Each row of the table is one of 13 crystals that contain rubidium. The columns give the volume per atom and band gap. All entries were obtained with PBEsol in Quantum ESPRESSO 7.5.

```
crystal               structure  volume per atom (Å³)  band gap (eV)
RbRu4O8                    I4/m                11.765           0.00
RbTaO3         cubic perovskite                13.035           2.05
Rb4SrMgZn2F12            I4/mmm                15.228           4.69
CsRbW4O12                 F-43m                15.300           0.00
RbYTiO4                    I4mm                15.503           2.51
Rb2CrF6                   Fm-3m                17.030           0.00
RbReO4                   I4_1/a                18.654           4.27
RbOs2S6                   Fd-3m                23.431           0.00
Rb2GaAuCl6                Fm-3m                25.341           0.00
Rb2TeCl6                  Fm-3m                29.647           2.44
CsRbInAgBr6               F-43m                32.244           0.00
Rb3TeF                    Pm-3m                32.690           2.16
RbGeI2Br                     Cm                38.782           0.70
```

The volume per atom ranges from 11.765 Å³ for RbRu4O8 to 38.782 Å³ for RbGeI2Br. A crystal's volume per atom gives no clear hint of its band gap in this set. The mean volume per atom is 14.851 Å³ for the 5 crystals that contain oxygen. For the rest it is 26.799 Å³.

Band gaps calculated with PBEsol are usually smaller than measured ones.